**Table: mean nearest-neighbour distance and density of states near the Fermi level of crystals of space group Imma**

Listed below are the mean nearest-neighbour distance and density of states near the Fermi level of 16 crystals of space group Imma, as calculated with PBEsol in the unnamed code.

| crystal | mean nearest-neighbour distance (Å) | DOS within 0.2 eV of the Fermi level (states/eV per atom) |
|---|---|---|
| KHg2 | 3.162 | 0.529 |
| SrAg2 | 2.940 | 0.355 |
| TiTaW | 2.737 | 0.928 |
| WMo | 2.720 | 0.525 |
| SrRuSe3 | 2.614 | 0.872 |
| TaAlCu | 2.590 | 0.517 |
| NbCoRu | 2.554 | 1.349 |
| TiCoIr | 2.518 | 1.330 |
| NbCoCu | 2.498 | 1.288 |
| TaCoCu | 2.497 | 1.202 |
| TiCoCu | 2.474 | 1.020 |
| SrRuS3 | 2.460 | 0.871 |
| VS2 | 2.202 | 0.395 |
| WMoN | 2.101 | 0.500 |
| SrRuO3 | 2.072 | 0.496 |
| VMoN | 1.997 | 0.505 |

Of all crystals here, SrAg2 comes out with the lowest density of states near the Fermi level, 0.355 states/eV per atom. At the other end is NbCoRu, with 1.349 states/eV per atom. The mean nearest-neighbour distance does not follow the density of states near the Fermi level in any clear way in this set. Each step down the group in SrRuO3 0.496 states/eV per atom, SrRuS3 0.871 states/eV per atom, SrRuSe3 0.872 states/eV per atom gives a larger value of the density of states near the Fermi level.